## Table of computed shear modulus, bulk modulus, Poisson's ratio and transverse speed of sound for crystals that contain zinc

For 15 crystals that contain zinc, the table reports the shear modulus, bulk modulus, Poisson's ratio and transverse speed of sound. All entries come from Stillinger-Weber calculations that we run in LAMMPS 22 Jul 2025.

```
crystal         structure  shear modulus (GPa)  bulk modulus (GPa)  Poisson's ratio  transverse speed of sound (km/s)
ZnHg2Te3            I-4m2                15.85               45.63           0.3443                              1.46
ZnCd2HgTe4           P3m1                18.57               45.69           0.3211                              1.70
ZnCdHgTe3              P1                18.06               45.77           0.3256                              1.65
Zn6HgTe7              R3m                18.98               49.90           0.3312                              1.77
Zn5Cd5Te8S2            Cm                22.79               52.47           0.3103                              2.01
ZnHg4Se5              R3m                19.85               54.63           0.3379                              1.60
ZnCd2HgSe4          P-4m2                26.76               55.93           0.2936                              2.06
ZnCd4Se5               Cm                30.96               56.11           0.2670                              2.34
Zn3Cd5Te2Se2S4         Cm                33.03               63.85           0.2794                              2.51
Zn2TeSe            Pmc2_1                31.76               74.31           0.3130                              2.41
Zn4Hg2SeS5           P3m1                25.28               81.28           0.3591                              2.10
Zn6Cd2SeS7           P3m1                32.86               82.06           0.3234                              2.71
Zn4CdHgS6              Pm                31.62               82.32           0.3297                              2.53
Zn5HgS6                Pm                25.86               83.05           0.3590                              2.32
Zn6Te2SeS3           Pmm2                31.10               88.09           0.3421                              2.52
```

Zn6Cd2SeS7 has the highest transverse speed of sound in the table (2.71 km/s), and ZnHg2Te3 has the lowest transverse speed of sound (1.46 km/s). A higher shear modulus mostly goes with a higher transverse speed of sound in this set.

The trend does not hold for ZnHg4Se5 and ZnCd2HgTe4. Although the shear modulus of ZnHg4Se5 is higher (19.85 GPa against 18.57 GPa), its transverse speed of sound is lower (1.60 km/s against 1.70 km/s). We find a further counterexample in Zn3Cd5Te2Se2S4 and Zn4CdHgS6. With 33.03 GPa, Zn3Cd5Te2Se2S4 has the higher shear modulus, while Zn4CdHgS6 reaches 31.62 GPa. The transverse speed of sound of Zn3Cd5Te2Se2S4, however, is lower, at 2.51 km/s compared with 2.53 km/s for Zn4CdHgS6. The 7 crystals that contain sulfur have a mean transverse speed of sound of 2.39 km/s, and the remaining ones a mean transverse speed of sound of 1.87 km/s. The results do not establish that every crystal here can be made, and some are known only from calculations.